### Elastic constant C13, elastic constant C44, density and minimum optical phonon frequency of crystals of four elements

This table reports the elastic constant C13, elastic constant C44, density and minimum optical phonon frequency of 16 crystals of four elements, calculated with SevenNet-0 using SevenNet 0.13.0.

```
crystal,structure,C13 (GPa),C44 (GPa),density (g/cm³),min. optical phonon at Γ (cm⁻¹)
LaLu2BiO6,P-3m1,90,56,8.2,-26
YSc2Al2N5,R3m,141,102,4.6,81
KLaCd2O4,P4/mmm,3,11,5.8,-98
La2Ti3MnO10,I-4m2,102,52,5.1,49
Co2Ni2SiGe,P3m1,126,29,8.3,93
ZrHf2NbO8,R3m,193,135,8.5,77
Cs2YTa2O8,P4/mmm,27,3,6.0,-134
HfNiRuSi2,I-4m2,172,43,9.0,99
Ba4ZnCdSn2,R-3m,13,6,5.3,25
Ti5Pt5Si2Ge3,R3m,132,18,9.4,24
Al2Ga3InSb6,P3m1,31,14,4.9,24
ZrVRuSi2,I-4m2,162,52,6.5,128
InAuPdSn,P3m1,66,17,10.1,54
Mn4AlGaC2,P-6m2,125,53,6.3,67
InAgAuPd,P3m1,71,27,10.3,76
Hf2Nb2CrN5,R3m,207,52,10.1,56
```

Moving to entries with a higher elastic constant C13, one usually finds that the elastic constant C44 is higher as well. This does not hold for HfNiRuSi2 compared with LaLu2BiO6. With a higher elastic constant C13, 172 GPa versus 90 GPa, HfNiRuSi2 nonetheless has a lower elastic constant C44, 43 GPa versus 56 GPa. Averaged over the 3 entries that contain hafnium, the elastic constant C44 is 77 GPa, whereas the remaining crystals average 34 GPa. Among these crystals, ZrHf2NbO8 has the highest elastic constant C44, 135 GPa, and Cs2YTa2O8 the lowest elastic constant C44, 3 GPa. For the phonon frequencies tabulated here, negative values correspond to imaginary modes. Such modes indicate that this form of the structure is not stable.